This table gives elastic constant C12, Poisson's ratio and elastic constant C33 for 10 crystals that contain gallium. None of these values are measured. They come from PET-OMat-S calculations carried out in UPET.

| crystal | structure | C12 (GPa) | Poisson's ratio | C33 (GPa) |
|---|---|---|---|---|
| ScGaInN3 | P3m1 | 134.9 | 0.298 | 346 |
| Mn6Ga2CN | P4/mmm | 83.4 | 0.290 | 305 |
| Mn4GaCo2Si | P-4m2 | 72.3 | 0.264 | 271 |
| Cr4GaTlC2 | P-6m2 | 72.6 | 0.240 | 249 |
| Ga3CoCu | P3m1 | 79.8 | 0.274 | 247 |
| Ga4Sb2PN | R3m | 57.1 | 0.405 | 120 |
| SrAlGaSe4 | P4/nbm | 16.8 | 0.246 | 80 |
| Li4GaH4 | I4/m | 13.2 | 0.118 | 76 |
| SrGaAg2 | R-3m | 43.6 | 0.324 | 56 |
| GaAgTe2 | I-42d | 34.2 | 0.325 | 49 |

Crystals with a higher elastic constant C12 mostly have a higher elastic constant C33 as well, though this is a tendency and not a strict rule. The trend does not hold for Ga3CoCu and Mn4GaCo2Si. The elastic constant C12 is 79.8 GPa for Ga3CoCu and 72.3 GPa for Mn4GaCo2Si, while the elastic constant C33 is 247 GPa and 271 GPa respectively, so the elastic constant C33 of Ga3CoCu is lower. Averaged over the 3 crystals that contain nitrogen, the elastic constant C12 is 91.8 GPa. For the remaining crystals the mean is 47.5 GPa. A word of caution: calculations like these cannot show whether all of these crystals can be made, and a few of them exist only on paper.